For 8 crystals that contain silicon, the table gives the Poisson's ratio, Young's modulus and mean nearest-neighbour distance as obtained from MACE-MPA-0+D3(BJ) calculations carried out with MACE 0.3.16.

| crystal | Poisson's ratio | Young's modulus (GPa) | mean nearest-neighbour distance (Å) |
|---|---|---|---|
| Si3SnO8 (C2) | -0.0615 | 45 | 1.66 |
| Si2SnCO8 (C2) | 0.2208 | 79 | 1.57 |
| TiSi3O8 (P2/m) | 0.2241 | 453 | 1.80 |
| SiPbO3 (Cmcm) | 0.2534 | 182 | 1.95 |
| SiGe2SnO8 (P-1) | 0.2809 | 334 | 1.85 |
| Be2SiGeAs4 (I-4) | 0.2867 | 112 | 2.28 |
| Sc2SiSnO7 (Cm) | 0.3245 | 124 | 1.83 |
| ZnAg2SiSO3 (Pc) | 0.3975 | 48 | 1.94 |

As a rule, though not always, a crystal with a higher Poisson's ratio also has a larger mean nearest-neighbour distance. An exception is found in Sc2SiSnO7 and SiPbO3, where the crystal with the higher Poisson's ratio, Sc2SiSnO7 (0.3245 against 0.2534), has the smaller mean nearest-neighbour distance, 1.83 Å against 1.95 Å. Another case of this kind is ZnAg2SiSO3 compared with Be2SiGeAs4. Although the Poisson's ratio of ZnAg2SiSO3 (0.3975) is higher than that of Be2SiGeAs4 (0.2867), the mean nearest-neighbour distance of ZnAg2SiSO3 (1.94 Å) is smaller than that of Be2SiGeAs4 (2.28 Å). The highest Poisson's ratio in the table belongs to ZnAg2SiSO3 (0.3975), the lowest to Si3SnO8 (-0.0615).